Mean nearest-neighbour distance and surface energy of films with (010) faces that contain germanium from calculation

The following table gives mean nearest-neighbour distance and surface energy for 16 films with (010) faces that contain germanium. The values were obtained with PBE, as implemented in Quantum ESPRESSO.

\begin{tabular}{lrrrr}
\hline
crystal & crystal structure & film & mean nearest-neighbour distance (Å) & surface energy (J/m²) \\
\hline
SrZrAl2Ge2(010) & Imm2 & 4.2 Å & 2.670 & 0.8 \\
GeSnO4(010) & P2\_1/c & 7.0 Å & 1.904 & 0.9 \\
RbRu2Ge2(010) & Fddd & 8.0 Å & 2.604 & 1.1 \\
NiGe(010) & Pnma & 3.5 Å & 2.390 & 1.2 \\
TiSiGe(010) & Imm2 & 3.5 Å & 2.571 & 1.2 \\
HfGeN2O(010) & Cc & 9.3 Å & 1.827 & 1.3 \\
NiPtSiGe(010) & P2\_1/m & 5.3 Å & 2.328 & 1.4 \\
ZnGeN2(010) & Pna2\_1 & 9.7 Å & 1.880 & 1.6 \\
W3SiGe5(010) & Fmm2 & 7.1 Å & 2.569 & 1.6 \\
WMoSi2Ge2(010) & Cmmm & 12.1 Å & 2.592 & 1.7 \\
TiTaSiGe(010) & Cm & 3.6 Å & 2.570 & 1.7 \\
TiNiGe(010) & Pnma & 3.8 Å & 2.385 & 1.8 \\
MoSiGe(010) & P2\_1/m & 6.8 Å & 2.513 & 1.9 \\
W2MoSi5Ge(010) & Cm & 4.6 Å & 2.550 & 2.0 \\
Si2GeC5(010) & Cm & 4.5 Å & 1.651 & 2.2 \\
NbIrGe(010) & Pnma & 5.9 Å & 2.517 & 2.3 \\
\hline
\end{tabular}

- NbIrGe(010) shows the highest surface energy in the table, 2.3 J/m², while SrZrAl2Ge2(010) shows the lowest, 0.8 J/m².
- Within this set, knowing the mean nearest-neighbour distance of a crystal says little about its surface energy.
- Averaged over the 3 crystals that contain molybdenum, the surface energy is 1.9 J/m², compared with 1.5 J/m² for the rest.
- GeSnO4(010) and ZnGeN2(010) have almost the same mean nearest-neighbour distance (1.904 Å and 1.880 Å) but clearly different surface energy (0.9 J/m² and 1.6 J/m²).